Using UPET at the PET-OMat-S level, we obtain the maximum zone-centre phonon frequency without LO shift, formation energy and mean nearest-neighbour distance of 13 crystals that contain germanium, listed in the table.

| crystal | structure | max. phonon at Γ, no LO shift (cm⁻¹) | formation energy (eV/atom) | mean nearest-neighbour distance (Å) |
|---|---|---|---|---|
| GePbI4 | C2/m | 90 | −0.429 | 3.1635 |
| Na2ZnGe | F-43m | 201 | −0.030 | 2.9544 |
| TaGe2 | I4/mmm | 207 | −0.169 | 2.7721 |
| LaNi2GeSn | I4mm | 240 | −0.594 | 2.5802 |
| MoGe2 | I4/mmm | 242 | −0.128 | 2.6929 |
| LaCrGe2 | Cmcm | 264 | −0.418 | 2.6896 |
| Si2GePb5 | Cm | 266 | 0.380 | 2.7644 |
| CoReGe2 | P2_1 | 293 | 0.003 | 2.4188 |
| CoSiGe | P-62m | 302 | 0.245 | 2.4337 |
| Co2SiGe | P4/mmm | 343 | −0.233 | 2.4740 |
| Ta2NbSi2Ge4 | C222 | 363 | −0.326 | 2.6271 |
| Ni4Pt4Si5Ge3 | Pm | 422 | −0.495 | 2.3778 |
| Si9Ge2Sn3 | R3m | 485 | 0.122 | 2.4540 |

Among the crystals, Si2GePb5 reaches the highest formation energy with 0.380 eV/atom, while LaNi2GeSn shows the lowest formation energy with −0.594 eV/atom. In this table the formation energy and the maximum zone-centre phonon frequency without LO shift show no clear relation.

These results say nothing about whether all the crystals can be made. Some of them have never left the page.